This data set holds 19 crystals that contain copper with their elastic constant C33, density, elastic constant C12 and elastic constant C11, all calculated with PET-OMAD-S using UPET.

| crystal | C33 (GPa) | density (g/cm³) | C12 (GPa) | C11 (GPa) |
|---|---|---|---|---|
| GaCuO2 (P6_3/mmc) | 487 | 6.289 | 88 | 234.6 |
| Al2CuRu3 (P-3m1) | 399 | 9.016 | 151 | 364.0 |
| Cu3Pt2 (P-3m1) | 327 | 13.039 | 164 | 217.2 |
| CuAg (R-3m) | 210 | 10.041 | 104 | 200.6 |
| NiCuSn (I4/mmm) | 181 | 9.267 | 111 | 163.8 |
| Hf2ZnCuSi4 (P-4m2) | 178 | 8.243 | 102 | 226.1 |
| Al2CuAg (P-6m2) | 173 | 6.344 | 82 | 144.7 |
| Al3Cu (P-3m1) | 140 | 4.069 | 66 | 127.2 |
| SrCuAuGe2 (I-4m2) | 134 | 8.400 | 30 | 133.1 |
| AlCu2Ag2 (I4mm) | 127 | 8.706 | 115 | 133.1 |
| SrCuGe3 (I4mm) | 110 | 6.274 | 62 | 89.0 |
| BaCu2AsP (P4mm) | 76 | 5.301 | 8 | 90.3 |
| La2Cu2SnPb (P-6m2) | 70 | 8.392 | 61 | 127.6 |
| GaCuSiSe4 (I-4) | 68 | 5.014 | 25 | 67.0 |
| Cu2HgSiTe4 (I-42m) | 65 | 6.535 | 46 | 70.6 |
| NaCu4Se3 (P4/mmm) | 64 | 6.027 | 33 | 67.3 |
| Ba2CuBrO2 (R-3m) | 61 | 4.882 | 38 | 67.6 |
| KCu2Se2 (I4/mmm) | 44 | 5.216 | 24 | 72.7 |
| ZrCu2Bi2 (P-3m1) | 40 | 9.348 | 47 | 112.8 |

Where the elastic constant C12 was higher, the density was mostly higher too. Al3Cu and SrCuAuGe2 did not fit this. The elastic constant C12 of Al3Cu was higher (66 GPa against 30 GPa), but its density, 4.069 g/cm³, was lower than the 8.400 g/cm³ of SrCuAuGe2. Of all entries, Cu3Pt2 had the highest density, at 13.039 g/cm³, and Al3Cu the lowest, at 4.069 g/cm³.